## Calculated elastic constant C12, elastic constant C44 and mean nearest-neighbour distance of crystals of three elements

VASP calculations at the PBEsol level were carried out for 13 crystals of three elements, and the resulting elastic constant C12, elastic constant C44 and mean nearest-neighbour distance are tabulated below.

```
crystal                     C12 (GPa)  C44 (GPa)  mean nearest-neighbour distance (Å)
Zr2GaC (P6_3/mmc)                77.0      87.25                                2.452
Al3AsP2 (I-4m2)                  34.8      56.62                                2.389
BaRh2P2 (I4/mmm)                 78.3      39.75                                2.535
CsGeCl3 (cubic perovskite)       13.7      12.12                                2.821
MgCdTe2 (R3m)                    30.8      11.03                                2.794
K5Sr2Bi3 (I4/mmm)                10.9      10.17                                3.570
NaInF4 (R-3m)                    67.0      30.92                                2.180
Mg4SnN4 (P-43m)                  63.4      77.39                                2.085
YAuSn (half-Heusler)             64.5      48.09                                2.874
Ga2AsP (I-42d)                   54.9      61.35                                2.381
Cu3Pd3Sn2 (P-6m2)               122.5      50.96                                2.684
TiSO (P2_13)                    109.7      58.18                                2.110
SiGeSn6 (P-4m2)                  23.1      31.69                                2.693
```

The largest mean nearest-neighbour distance in the table is found for K5Sr2Bi3 (3.570 Å), the smallest for Mg4SnN4 (2.085 Å). The elastic constant C44 is mostly lower where the mean nearest-neighbour distance is larger. This tendency is not followed by Cu3Pd3Sn2 and NaInF4. Although Cu3Pd3Sn2 has the larger mean nearest-neighbour distance (2.684 Å against 2.180 Å), its elastic constant C44 is higher (50.96 GPa against 30.92 GPa). The elastic constant C44 is 12.12 GPa for CsGeCl3 and 48.09 GPa for YAuSn, a clear difference, even though the mean nearest-neighbour distance is almost the same (2.821 Å and 2.874 Å).